For each of 11 crystals that contain arsenic the table gives volume per atom, net spin moment per atom and formation energy from PBE+U calculations run in VASP.

| crystal | structure | volume per atom (Å³) | net moment per atom (μB) | formation energy (eV/atom) |
|---|---|---|---|---|
| Gd2GeAs2 | Ibam | 26.57 | 2.89 | -0.83 |
| Li6Eu6As17 | I-43m | 23.70 | 1.43 | -0.50 |
| GdAsP2 | C2/m | 20.34 | 0.89 | -0.60 |
| EuPt2As2 | P4/nmm | 20.26 | 0.00 | -0.77 |
| CsNiAsO4 | Pna2_1 | 18.40 | 0.29 | -1.75 |
| Gd2Cu6As2P3 | I4/mmm | 16.34 | 1.09 | -0.48 |
| VZn2As2O9 | I4cm | 14.80 | 0.00 | -1.88 |
| Zn2CrAs2O9 | P1 | 14.73 | 0.14 | -1.72 |
| VAsO5 | P2_1/c | 13.88 | 0.00 | -1.94 |
| NiCuAs2O7 | P2_1 | 13.56 | 0.09 | -1.44 |
| Ni6SbAsO12 | F-43m | 10.80 | 0.50 | -1.31 |

In this table, a larger net spin moment per atom usually comes with a higher formation energy. The tendency fails for CsNiAsO4 compared with EuPt2As2. Its net spin moment per atom is larger (0.29 μB against 0.00 μB), but its formation energy is lower (-1.75 eV/atom against -0.77 eV/atom). Mean formation energy: -1.67 eV/atom for the 6 crystals that contain oxygen, -0.64 eV/atom for the remaining ones. Of all entries, Gd2Cu6As2P3 reaches the highest formation energy, -0.48 eV/atom, while VAsO5 has the lowest formation energy, -1.94 eV/atom.